Using the unnamed code at the PBEsol level, the longitudinal speed of sound and elastic constant C44 were obtained for 14 crystals with the Heusler structure. They are listed below.

```json
[
  {"crystal": "Al2RhOs", "longitudinal speed of sound (km/s)": 6.115, "C44 (GPa)": 136},
  {"crystal": "AlFeCo2", "longitudinal speed of sound (km/s)": 6.888, "C44 (GPa)": 156},
  {"crystal": "GaFeCo2", "longitudinal speed of sound (km/s)": 6.210, "C44 (GPa)": 150},
  {"crystal": "InFeCo2", "longitudinal speed of sound (km/s)": 5.445, "C44 (GPa)": 102},
  {"crystal": "V2FeMo", "longitudinal speed of sound (km/s)": 6.963, "C44 (GPa)": 91},
  {"crystal": "Ti2TaW", "longitudinal speed of sound (km/s)": 4.401, "C44 (GPa)": 43},
  {"crystal": "MnAlFe2", "longitudinal speed of sound (km/s)": 7.486, "C44 (GPa)": 182},
  {"crystal": "Al2CoRu", "longitudinal speed of sound (km/s)": 7.090, "C44 (GPa)": 132},
  {"crystal": "MnCo2Sb", "longitudinal speed of sound (km/s)": 5.486, "C44 (GPa)": 110},
  {"crystal": "In2CoCu", "longitudinal speed of sound (km/s)": 4.311, "C44 (GPa)": 65},
  {"crystal": "LiCo2Si", "longitudinal speed of sound (km/s)": 7.484, "C44 (GPa)": 142},
  {"crystal": "FeCo2Ge", "longitudinal speed of sound (km/s)": 5.769, "C44 (GPa)": 123},
  {"crystal": "Al2NiRu", "longitudinal speed of sound (km/s)": 6.702, "C44 (GPa)": 124},
  {"crystal": "TiAlNi2", "longitudinal speed of sound (km/s)": 6.540, "C44 (GPa)": 106}
]
```

- Of all the entries, MnAlFe2 has the highest longitudinal speed of sound, at 7.486 km/s. The lowest is that of In2CoCu, at 4.311 km/s.
- Crystals with a higher longitudinal speed of sound mostly have a higher elastic constant C44 as well.
- Compare V2FeMo with Al2RhOs: the longitudinal speed of sound is 6.963 km/s and 6.115 km/s respectively, so V2FeMo has the higher longitudinal speed of sound, yet its elastic constant C44 is lower (91 GPa against 136 GPa).
- The mean longitudinal speed of sound is 6.803 km/s over the 6 crystals that contain aluminium and 5.759 km/s over the remainder.